Substitution energy, change in volume per atom and distance to the site's neighbours calculated for zinc-doped crystals

For this part of the report, 12 zinc-doped crystals were calculated with PET-OMat-S in UPET, and their substitution energy, change in volume per atom and distance to the site's neighbours are given in the table.

| crystal | crystal structure | defect | substitution energy (eV) | change in volume (%) | mean distance to neighbours (Å) |
|---|---|---|---|---|---|
| TaCo2 | cubic Laves | Zn-doped, cell of 24 atoms | 0.34 | 1.1 | 2.4131 |
| CoSi | P2_13 | Zn-doped, cell of 32 atoms | 1.02 | 0.8 | 2.5781 |
| ScInCu2O4 | P2/m | Zn-doped, cell of 32 atoms | −0.16 | 0.2 | 1.8987 |
| MoN | P6_3mc | Zn-doped, cell of 48 atoms | 1.84 | 0.1 | 2.1932 |
| Mg3MnNi2 | Fd-3m | Zn-doped, cell of 24 atoms | −0.40 | 0.0 | 2.4754 |
| Al2Ru | Fddd | Zn-doped, cell of 24 atoms | 0.70 | −0.1 | 2.6626 |
| Al6CoRh | P-6m2 | Zn-doped, cell of 32 atoms | 0.29 | −0.1 | 2.4903 |
| MnAl12 | Im-3 | Zn-doped, cell of 26 atoms | 0.18 | −0.3 | 2.7868 |
| Li9Al4 | C2/m | Zn-doped, cell of 26 atoms | 0.05 | −0.4 | 2.9308 |
| Pd | fcc | Zn-doped, cell of 27 atoms | −1.46 | −0.4 | 2.7622 |
| In6PN5 | P3m1 | Zn-doped, cell of 48 atoms | 0.58 | −1.0 | 2.1229 |
| CdAg2SiS4 | Pmn2_1 | Zn-doped, cell of 32 atoms | −0.15 | −1.7 | 2.4034 |

The distance to the site's neighbours ranged from 1.8987 Å for Zn-doped ScInCu2O4 to 2.9308 Å for Zn-doped Li9Al4. The change in volume per atom and the distance to the site's neighbours did not appear to be related in any clear way. The mean distance to the site's neighbours was 2.7176 Å for the 4 crystals that contain aluminium and 2.3559 Å for the remaining ones.